Crystals that contain niobium: minimum direct gap, effective hole mass, Debye temperature and elastic constant C12

For 8 crystals that contain niobium, the minimum direct gap, effective hole mass, Debye temperature and elastic constant C12 below were calculated with r2SCAN in GPAW 26.7.0.

| crystal | minimum direct gap (eV) | hole mass (mₑ) | elastic Debye temperature (K) | C12 (GPa) |
|---|---|---|---|---|
| Li3NbTe3Se (R3m) | 2.174 | 1.13 | 118.3 | 4.4 |
| NbAg3Te3Se (R3m) | 1.662 | 0.46 | 146.9 | 13.7 |
| NbCu3Te3Se (R3m) | 1.647 | 0.41 | 221.4 | 21.7 |
| NbFeBi (half-Heusler) | 1.497 | 0.95 | 305.6 | 89.0 |
| NbFeP (half-Heusler) | 1.445 | 0.87 | 555.2 | 139.2 |
| NbAu3Te3Se (R3m) | 1.437 | 0.31 | 159.0 | 20.6 |
| NbFeSb (half-Heusler) | 1.393 | 0.92 | 410.5 | 97.7 |
| NbCu3Se4 (I-42m) | 0.505 | 0.59 | 202.6 | 63.4 |

The Debye temperature ranges from 118.3 K for Li3NbTe3Se to 555.2 K for NbFeP. Where the Debye temperature is higher, the elastic constant C12 is mostly higher as well. One exception: NbCu3Te3Se has a higher Debye temperature than NbCu3Se4 (221.4 K against 202.6 K), while its elastic constant C12 is lower (21.7 GPa against 63.4 GPa). Moving one element down its group gives NbCu3Te3Se 221.4 K, NbAg3Te3Se 146.9 K, NbAu3Te3Se 159.0 K. The Debye temperature changes direction along the way. The Debye temperature averages 423.8 K over the 3 crystals that contain iron and 169.6 K over all others.